We calculated density and density of states near the Fermi level for 14 crystals that contain silicon with PBE in VASP, and the results are collected in the table below.

| crystal | structure | density (g/cm³) | DOS within 0.2 eV of the Fermi level (states/eV per atom) |
|---|---|---|---|
| Si3Ge5C2 | Cm | 4.49 | 0.065 |
| NbReSi4 | C2/m | 7.81 | 0.192 |
| SrSi2 | CdI2 type | 3.36 | 0.206 |
| PdIrSiGe | Pmn2_1 | 10.72 | 0.214 |
| SiGe2C | Pmm2 | 4.71 | 0.230 |
| WSi3C4 | P3m1 | 5.89 | 0.234 |
| CaSi2 | I4_1/amd | 2.57 | 0.273 |
| CoPtSi2 | P2_1 | 10.03 | 0.404 |
| HfNiSi2Ge2 | F222 | 7.72 | 0.566 |
| ZrSiSnC | Pmm2 | 5.54 | 0.683 |
| LaTiSi2 | Pmn2_1 | 5.08 | 0.698 |
| Ti3Co3SiGe2 | P-6 | 6.74 | 0.779 |
| VCr3Si4 | R3 | 5.35 | 0.935 |
| Co6SiGeSn | P-6 | 8.24 | 1.035 |

There is no obvious pattern connecting density with density of states near the Fermi level in the table. Averaged over the 3 crystals that contain cobalt, the density is 8.34 g/cm³. The others average 5.75 g/cm³. The highest density in the table belongs to PdIrSiGe, at 10.72 g/cm³, and the lowest to CaSi2, at 2.57 g/cm³.